### Calculated band gap and maximum lasting d-shell moment of crystals that contain magnesium

Listed below are the band gap and maximum lasting d-shell moment of 9 crystals that contain magnesium, as calculated with PBEsol+DMFT in w2dynamics. For the crystal structures, a prior relaxation with r2SCAN was used. The DMFT results are for the paramagnetic state at 600 K.

```
crystal,band gap (eV),max. lasting moment of a d shell (μB)
Mg4ZnNi3O8 (P-6m2),3.21,1.9
Mg2VO3 (Immm),3.15,2.9
MgZrTiO5 (Cmc2_1),4.50,0.0
MgCu3O4 (Pm-3m),3.16,0.9
MgCuO2 (P4/mmm),3.27,0.9
Mg2CrMoN4 (P-3m1),0.00,0.2
Mg2CrMoN4 (P-6m2),0.00,0.2
MgCrN2 (P6_3/mmc),0.00,0.1
MgTiPt2 (P4/mmm),0.00,0.3
```

Similar band gap (3.15 eV for Mg2VO3, 3.16 eV for MgCu3O4) goes here with a clearly different maximum lasting d-shell moment (2.9 μB and 0.9 μB). Knowing the band gap of a crystal here says little about its maximum lasting d-shell moment. A mean band gap of 3.46 eV is found for the 5 crystals that contain oxygen, and one of 0.00 eV for all others.